Computed lattice parameters a for a set of crystals with the zinc-blende structure

For 13 crystals with the zinc-blende structure, the lattice parameters a were calculated with PBEsol, using VASP. The table collects the results. No calculation enters the mean atomic mass, which is fixed by the formula of each crystal.

```
crystal	a (Å)	mean atomic mass (u)
CsRe	6.230	159.56
PbS	6.544	119.63
GaIn	6.170	92.27
SmS	6.350	91.21
GdO	5.309	86.62
GaAs	5.693	72.32
AgCl	5.883	71.66
CaSe	6.511	59.52
AlAs	5.682	50.95
BAs	4.778	42.87
TiSi	5.718	37.98
NaF	5.089	20.99
BN	3.607	12.41
```

In general, the lattice parameter a is larger where the mean atomic mass is higher, though not in every case. The tendency does not hold for GaIn and CaSe. The mean atomic mass of GaIn is higher (92.27 u against 59.52 u), but its lattice parameter a is smaller (6.170 Å against 6.511 Å). GdO and TiSi also break the trend. The mean atomic mass of GdO is higher (86.62 u vs. 37.98 u), but its lattice parameter a is smaller (5.309 Å vs. 5.718 Å).